## Results for crystals that contain arsenic: mean nearest-neighbour distances

The mean nearest-neighbour distances shown here for 19 crystals that contain arsenic come from PBE+D3 calculations run in SIESTA. The mean atomic mass is taken from the formula rather than from the calculations.

```
crystal	mean nearest-neighbour distance (Å)	mean atomic mass (u)
K4ZnAs2 (R-3m)	2.9132	53
K4ZnAsP (R3m)	2.8609	47
CaCd2As2 (P-3m1)	2.7722	83
Mg2AsBr (R-3m)	2.7524	51
Mg8As4Br3Cl (R-3m)	2.7424	48
In2SbAs (P3m1)	2.7255	107
SnPbAs2 (R3m)	2.7008	119
In3As2P (P6_3mc)	2.6209	88
In3As2P (P3m1)	2.6208	88
GaIn3Sb2AsP (Pmm2)	2.6159	95
In2AsP (P-4m2)	2.6080	84
In2AsP (Pca2_1)	2.6016	84
In7As2P5 (Imm2)	2.5892	79
AlIn2As3 (P3m1)	2.5686	80
AlInAs2 (P-4m2)	2.5364	73
AlGa5As6 (Cm)	2.4835	69
Al2InAsP2 (I-4m2)	2.4384	51
Na6AsPS8 (P-4)	2.4209	31
AlGa4As4N (I-4m2)	2.3595	62
```

Knowing the mean nearest-neighbour distance of a crystal here doesn't tell you much about its mean atomic mass. Although the mean nearest-neighbour distance of Mg8As4Br3Cl (2.7424 Å) is close to that of In2SbAs (2.7255 Å), the mean atomic mass is quite different: 48 u for Mg8As4Br3Cl and 107 u for In2SbAs. The mean nearest-neighbour distance ranges from 2.3595 Å for AlGa4As4N up to 2.9132 Å for K4ZnAs2.